## The refractive index and band gap of crystals that contain magnesium, as calculated

Below are the refractive index and band gap of 7 crystals that contain magnesium, all calculated with LDA+U in the unnamed plane-wave code.

| crystal | long-wavelength refractive index | band gap (eV) |
|---|---|---|
| MgCdTe2 (Pmc2_1) | 2.63 | 1.47 |
| La2MgHfO6 (R-3) | 2.19 | 4.27 |
| La2MgGeO6 (R-3) | 2.18 | 4.37 |
| La2MgTiO6 (R-3) | 2.28 | 3.62 |
| MgTiO3 (cubic perovskite) | 2.41 | 1.60 |
| La2MgSiO6 (R-3) | 2.17 | 3.95 |
| SrMgTi2O6 (Fm-3m) | 2.40 | 1.95 |

In terms of refractive index, the range runs from 2.17 for La2MgSiO6 up to 2.63 for MgCdTe2. There is a tendency for a higher refractive index to come with a smaller band gap. Compare La2MgHfO6 with La2MgSiO6. The refractive index of La2MgHfO6 is higher (2.19 against 2.17), and still its band gap of 4.27 eV is larger than that of La2MgSiO6, which is 3.95 eV. The 4 crystals that contain lanthanum have a mean refractive index of 2.21, and the others one of 2.48.